### Point defects in crystals that contain selenium and their distance to the site's neighbours, substitution energy and maximum atomic spin moment

For 9 point defects in crystals that contain selenium I have computed the distance to the site's neighbours, substitution energy and maximum atomic spin moment with r2SCAN, using the unnamed code. The results are collected in the table below.

```
crystal    crystal structure                             defect  mean distance to neighbours (Å)  substitution energy (eV)  max. spin moment of an atom (μB)
CaSeO4                I4_1/a          F-doped, cell of 24 atoms                             2.21                     -0.66                               0.2
SrAgBiSe3             P2_1/m         Sn-doped, cell of 24 atoms                             2.90                      0.47                               0.2
In2Ni3Se2               R-3m         Fe-doped, cell of 28 atoms                             2.33                      0.49                               2.8
Nb4VSe8             P6_3/mmc          I-doped, cell of 26 atoms                             2.78                      0.66                               2.0
GaCuSe2                I-42d         Nb-doped, cell of 40 atoms                             2.53                      0.91                               1.3
ScSiSe3                    –  Tl-doped, sheet, cell of 40 atoms                             2.64                      2.10                               0.2
MnGa2Se4                 I-4         Ag-doped, cell of 35 atoms                             2.61                      2.19                               4.4
ZrSeF2                P4/mmm         Nb-doped, cell of 32 atoms                             2.10                      3.10                               0.6
MgSe                wurtzite         Ag-doped, cell of 48 atoms                             2.63                      3.82                               0.3
```

I can see no clear relation between substitution energy and maximum atomic spin moment in this table. Of the crystals in the table, Ag-doped MgSe has the highest substitution energy, 3.82 eV, and F-doped CaSeO4 the lowest, -0.66 eV. Each defect is taken as neutral, and atoms are exchanged with the pure elements when computing its energy.